Minimum direct gap, electron affinity and ionisation energy, calculated with r2SCAN+rVV10 in VASP 6.6.1, for 7 films that contain tin. Values are below. Crystal structures: relaxed with PBEsol first. The values here were calculated on those.

```
crystal,crystal structure,film,minimum direct gap (eV),electron affinity (eV),ionisation energy (eV)
Si6SnC(11-20),R3m,3.7 Å,0.61,4.61,4.8
MgSnN2(11-20),R3m,3.4 Å,1.61,4.10,5.6
Li2SnO3(100),Cmc2_1,5.0 Å,3.02,3.52,6.5
Ge2SnSe2S(11-20),P3m1,4.0 Å,1.60,3.79,5.1
SnSe2(110),I-42d,10.2 Å,1.42,4.76,6.2
Cu2SnS3(010),Cc,11.4 Å,0.28,4.81,5.1
SiSn(100),Ama2,"8.4 Å, H-capped",1.24,3.53,4.8
```

Most crystals here follow one pattern. The higher the ionisation energy, the larger the minimum direct gap. A few break it. Not all pairs follow. For Cu2SnS3(010), ionisation energy is 5.1 eV and minimum direct gap is 0.28 eV. For SiSn(100), ionisation energy is 4.8 eV and minimum direct gap is 1.24 eV. So the higher ionisation energy comes with the smaller minimum direct gap here.